## Computed elastic constant C12 and maximum atomic spin moment for crystals with the rock-salt structure

Below, 9 crystals with the rock-salt structure with their elastic constant C12 and maximum atomic spin moment, each value calculated at the r2SCAN level in VASP.

| crystal | C12 (GPa) | max. spin moment of an atom (μB) |
|---|---|---|
| NiO | 131.03 | 1.694 |
| NdS | 66.32 | 2.997 |
| NdSe | 60.12 | 3.050 |
| EuO | 54.05 | 6.530 |
| MnS | 48.15 | 4.503 |
| CrTe | 27.65 | 3.952 |
| VCl | 22.72 | 3.207 |
| EuSe | 10.40 | 6.548 |
| EuTe | 6.33 | 6.570 |

There is an inverse tendency between maximum atomic spin moment and elastic constant C12. Where the maximum atomic spin moment is larger, the elastic constant C12 is mostly lower. Compare EuO with VCl: maximum atomic spin moment 6.530 μB against 3.207 μB, so EuO has the larger maximum atomic spin moment. Its elastic constant C12, 54.05 GPa, is still higher than the 22.72 GPa of VCl. For the 3 entries that contain europium, the average maximum atomic spin moment comes to 6.549 μB, and for the remainder to 3.234 μB.